Here we consider 11 point defects in crystals that contain carbon and report their density of states near the Fermi level, change in volume per atom and distance to the site's neighbours, which were calculated at the PBEsol level with GPAW 26.7.0.

```
crystal,crystal structure,defect,DOS within 0.4 eV of the Fermi level (states/eV per atom),change in volume (%),mean distance to neighbours (Å)
Ti3Nb3Al2C4,P-3m1,25% In,0.315,1.268,3.048
V2AlC,P6_3/mmc,"Hg-doped, cell of 32 atoms",0.574,1.655,2.843
Si2GeC,P3m1,"As-doped, cell of 32 atoms",0.161,4.798,2.421
Ta3CN2,Imm2,25% Si,0.414,4.362,2.381
Si5C,P-6m2,"Al-doped, cell of 36 atoms",0.171,0.303,2.362
Ti2AlC,P6_3/mmc,"P-doped, cell of 32 atoms",0.429,2.650,2.267
NbMoC2,P-3m1,25% Ta,0.592,0.008,2.252
ZrTaC2,R-3m,"Ti-doped, cell of 28 atoms",0.273,-0.471,2.223
Si5Ge2SnC4,P3m1,25% P,0.236,0.731,2.210
NbC,rock salt,"W-doped, cell of 32 atoms",0.363,-0.496,2.198
GeSn3C2,P6_3mc,5.56% Ga,0.210,-1.662,2.151
```

In terms of density of states near the Fermi level, the table spans from As-doped Si2GeC, at 0.161 states/eV per atom, up to NbMoC2 with 25% Ta, at 0.592 states/eV per atom. The distance to the site's neighbours does not follow the density of states near the Fermi level in any recognizable way across these crystals. For the 3 entries that contain silicon, the mean density of states near the Fermi level comes to 0.189 states/eV per atom. The other entries average 0.396 states/eV per atom.